**Calculated surface energy and mean nearest-neighbour distance for films with (100) faces that contain aluminium**

Below are 19 films with (100) faces that contain aluminium with their surface energy and mean nearest-neighbour distance. All values were calculated in UPET at the PET-OMAD-S level.

| crystal | crystal structure | film | surface energy (J/m²) | mean nearest-neighbour distance (Å) |
|---|---|---|---|---|
| Sc4AlN5(100) | C2/m | 9.1 Å | 3.418 | 2.042 |
| Nb3Al8(100) | C2/m | 13.8 Å | 2.067 | 2.707 |
| GaAlN2(100) | Pca2_1 | 5.5 Å | 1.837 | 1.815 |
| Hf2Al3(100) | Fdd2 | 7.1 Å | 1.837 | 2.719 |
| ZrAl3(100) | I4/mmm | 6.0 Å | 1.733 | 2.793 |
| Al4CuRh(100) | I422 | 9.1 Å | 1.670 | 2.485 |
| Al3Cu4(100) | C2/m | 4.2 Å | 1.600 | 2.453 |
| AlCu(100) | C2/m | 6.0 Å | 1.524 | 2.392 |
| Al2Cu(100) | I4/mcm | 8.9 Å | 1.469 | 2.480 |
| Al5Ga(100) | C2/m | 18.1 Å | 1.055 | 2.832 |
| AlIn4P5(100) | I-4 | 18.5 Å | 0.985 | 2.463 |
| Al3AsP2(100) | Imm2 | 7.8 Å | 0.925 | 2.353 |
| Al6In(100) | C2/m | 14.2 Å | 0.875 | 2.788 |
| BaAl4(100) | I4/mmm | 9.0 Å | 0.787 | 2.828 |
| Al2O3(100) | C2/m | 17.4 Å | 0.733 | 1.791 |
| Al3BiAs2(100) | I-4m2 | 8.3 Å | 0.576 | 2.498 |
| AlGa2SbAs2(100) | I-4m2 | 4.2 Å | 0.542 | 2.445 |
| AlGa2Sb3(100) | Imm2 | 4.3 Å | 0.489 | 2.607 |
| AlIn2Sb3(100) | I-4m2 | 9.2 Å | 0.468 | 2.741 |

The largest mean nearest-neighbour distance in the table is that of Al5Ga(100) (2.832 Å), the smallest that of Al2O3(100) (1.791 Å). Sorting by surface energy does not put the mean nearest-neighbour distance in any recognisable order.